# Work function and density of states near the Fermi level for a set of films with (110) faces

The work function and density of states near the Fermi level of 8 films with (110) faces are collected here. Each value is the result of a calculation with WC in PySCF. Relaxation of the structures was done earlier, using PBE.

```
crystal,crystal structure,film,work function (eV),DOS within 0.2 eV of the Fermi level (states/eV per atom)
CuAu(110),P4/mmm,4.0 Å,5.146,0.3
TaNb3(110),Fm-3m,9.4 Å,4.935,1.4
AlPt(110),CsCl type,15.3 Å,4.856,0.4
Nb(110),–,"9 Å, Nb at the surface",4.743,1.3
NbAu(110),–,"9 Å, Au at the surface",4.725,0.9
KPb2(110),–,"11 Å, Pb at the surface",4.367,1.4
Li2CuGe(110),F-43m,8.5 Å,4.027,0.4
K(110),bcc,7.5 Å,2.425,0.9
```

No clear trend links the densities of states near the Fermi level to the work functions in these data. At one end of the work function column stands CuAu(110) with 5.146 eV. At the other end stands K(110) with 2.425 eV. With 4.935 eV and 4.856 eV, TaNb3(110) and AlPt(110) have almost equal work functions. Their densities of states near the Fermi level, 1.4 states/eV per atom and 0.4 states/eV per atom, are clearly apart.